The table below gives the density, maximum zone-centre phonon frequency without LO shift and minimum optical phonon frequency of 8 crystals that contain boron, calculated with PET-MAD-S 1.6 in UPET.

```
crystal,density (g/cm³),"max. phonon at Γ, no LO shift (cm⁻¹)",min. optical phonon at Γ (cm⁻¹)
AlRe2B2 (Cmmm),13.307,776.5,92
TaNbB2 (P4/mmm),9.981,625.8,169
ThMoB4 (Cmmm),9.175,859.4,118
In2MoB2 (Imm2),7.406,792.2,78
GaCdB4 (Pmmm),5.937,767.0,-51
AuB3As3 (Pm),5.844,986.8,-100
AlIn2B5N8 (P3m1),5.082,1220.6,54
AlBSb2 (R3m),4.947,549.6,66
```

The highest density belongs to AlRe2B2 (13.307 g/cm³), and the lowest density to AlBSb2 (4.947 g/cm³). The density and the minimum optical phonon frequency tend to rise together: crystals with a higher density mostly show a higher minimum optical phonon frequency. This does not hold for GaCdB4 and AlBSb2. The density of GaCdB4 is higher, at 5.937 g/cm³ against 4.947 g/cm³, but its minimum optical phonon frequency is lower, at -51 cm⁻¹ against 66 cm⁻¹. Regarding the phonon frequencies listed in the table, please read any negative entry as an imaginary frequency. Such a mode means the structure, as given, is not stable.